Data on crystals of space group P3m1: volume per atom, density and formation energy

This table collects calculated volume per atom, density and formation energy for 6 crystals of space group P3m1, obtained with PBEsol as implemented in CP2K 2026.2. From the formula alone follows the mean atomic mass, so this column is not a calculated result.

| crystal | mean atomic mass (u) | volume per atom (Å³) | density (g/cm³) | formation energy (eV/atom) |
|---|---|---|---|---|
| GeSn2Pb5 | 168.3 | 38.3 | 7.294 | 0.27 |
| Ge11Sn | 76.5 | 24.9 | 5.103 | 0.04 |
| Ga6SbAs3P2 | 68.9 | 23.2 | 4.930 | -0.26 |
| Si5GeSn2 | 56.3 | 24.3 | 3.843 | 0.16 |
| GeSiC2 | 31.2 | 11.7 | 4.408 | 0.68 |
| ZnSiN2 | 30.4 | 10.5 | 4.793 | -0.62 |

Of all entries, GeSn2Pb5 has the highest density (7.294 g/cm³) and Si5GeSn2 the lowest (3.843 g/cm³). On the whole, the density follows the mean atomic mass, with a higher mean atomic mass usually accompanied by a higher density.

One case against the tendency: Si5GeSn2, with a higher mean atomic mass than ZnSiN2 (56.3 u against 30.4 u), has a density of 3.843 g/cm³, which is lower than the 4.793 g/cm³ of ZnSiN2. Density is mean atomic mass over volume per atom. The atoms of Si5GeSn2 are heavier than those of ZnSiN2, but at 24.3 Å³ against 10.5 Å³ they also occupy more space, so Si5GeSn2 is less dense. Split by whether they contain silicon, the crystals give mean values of density of 4.348 g/cm³ for the 3 that do and 5.776 g/cm³ for those that do not.